### Crystals of space group R3c: calculated bulk modulus, elastic constant C13 and longitudinal speed of sound

I ran PBEsol calculations in VASP for 11 crystals of space group R3c, and the table below gives the bulk modulus, elastic constant C13 and longitudinal speed of sound that came out of them.

| crystal | bulk modulus (GPa) | C13 (GPa) | longitudinal speed of sound (km/s) |
|---|---|---|---|
| CsGeF3 | 12.77 | 6 | 2.133 |
| Au3PS3 | 35.68 | 31 | 2.353 |
| Au3AsS3 | 36.09 | 33 | 2.420 |
| AgNO3 | 29.06 | 22 | 3.078 |
| GaInS3 | 82.55 | 50 | 4.984 |
| NaBiO3 | 99.74 | 68 | 5.026 |
| LiTaO3 | 131.64 | 86 | 5.824 |
| LiOsO3 | 171.99 | 144 | 5.881 |
| CdTiO3 | 150.08 | 89 | 6.199 |
| LiNbO3 | 116.33 | 72 | 6.639 |
| ScAlO3 | 189.50 | 100 | 8.951 |

Of all the crystals in the table, ScAlO3 has the highest longitudinal speed of sound, at 8.951 km/s, while CsGeF3 has the lowest, at 2.133 km/s. The bulk modulus follows the longitudinal speed of sound fairly well, in the sense that crystals whose longitudinal speed of sound is higher mostly have a higher bulk modulus too. An example that does not follow the pattern is LiNbO3, whose longitudinal speed of sound of 6.639 km/s exceeds the 5.881 km/s of LiOsO3, while the bulk modulus of LiNbO3 (116.33 GPa) is lower than that of LiOsO3 (171.99 GPa). The mean longitudinal speed of sound is 5.943 km/s for the 7 crystals that contain oxygen and 2.973 km/s for all the others.